The table below gives formation energy, mean nearest-neighbour distance and density for 16 crystals of space group Pm-3m, calculated with HSE06 using the unnamed code.

```json
[
  {"crystal": "CdPb3Se4", "formation energy (eV/atom)": -0.5653, "mean nearest-neighbour distance (Å)": 3.0322, "density (g/cm³)": 7.817},
  {"crystal": "AlIn3Se4", "formation energy (eV/atom)": -0.4251, "mean nearest-neighbour distance (Å)": 2.8816, "density (g/cm³)": 5.962},
  {"crystal": "La3MgO", "formation energy (eV/atom)": -1.2393, "mean nearest-neighbour distance (Å)": 2.7760, "density (g/cm³)": 5.630},
  {"crystal": "La3InO", "formation energy (eV/atom)": -1.5237, "mean nearest-neighbour distance (Å)": 2.7487, "density (g/cm³)": 6.949},
  {"crystal": "Y3MgO", "formation energy (eV/atom)": -1.2510, "mean nearest-neighbour distance (Å)": 2.6164, "density (g/cm³)": 4.517},
  {"crystal": "Y3InO", "formation energy (eV/atom)": -1.5037, "mean nearest-neighbour distance (Å)": 2.5804, "density (g/cm³)": 6.097},
  {"crystal": "Y3CuN", "formation energy (eV/atom)": -0.6911, "mean nearest-neighbour distance (Å)": 2.5704, "density (g/cm³)": 5.343},
  {"crystal": "Y3AlO", "formation energy (eV/atom)": -1.4299, "mean nearest-neighbour distance (Å)": 2.5517, "density (g/cm³)": 4.912},
  {"crystal": "Sr3CaO4", "formation energy (eV/atom)": -2.7861, "mean nearest-neighbour distance (Å)": 2.5385, "density (g/cm³)": 4.656},
  {"crystal": "Y3GaO", "formation energy (eV/atom)": -1.4722, "mean nearest-neighbour distance (Å)": 2.5364, "density (g/cm³)": 5.692},
  {"crystal": "Ga4P3N", "formation energy (eV/atom)": 0.2792, "mean nearest-neighbour distance (Å)": 2.4687, "density (g/cm³)": 5.323},
  {"crystal": "Al8CoNi3", "formation energy (eV/atom)": -0.3779, "mean nearest-neighbour distance (Å)": 2.4188, "density (g/cm³)": 4.199},
  {"crystal": "Ca3PbF8", "formation energy (eV/atom)": -3.6393, "mean nearest-neighbour distance (Å)": 2.4066, "density (g/cm³)": 4.538},
  {"crystal": "Ta3NbB4", "formation energy (eV/atom)": -0.7671, "mean nearest-neighbour distance (Å)": 2.2898, "density (g/cm³)": 11.739},
  {"crystal": "Ta3VC4", "formation energy (eV/atom)": -0.6567, "mean nearest-neighbour distance (Å)": 2.1931, "density (g/cm³)": 12.630},
  {"crystal": "HfV3C4", "formation energy (eV/atom)": -0.5067, "mean nearest-neighbour distance (Å)": 2.1305, "density (g/cm³)": 8.143}
]
```

Of the crystals listed, CdPb3Se4 has the largest mean nearest-neighbour distance (3.0322 Å) and HfV3C4 the smallest (2.1305 Å). Knowing the formation energy of a crystal in this table tells you little about its mean nearest-neighbour distance. Take the series Y3AlO 2.5517 Å, Y3GaO 2.5364 Å, Y3InO 2.5804 Å. One element moves down its group at each step, yet the mean nearest-neighbour distance does not change in one direction throughout.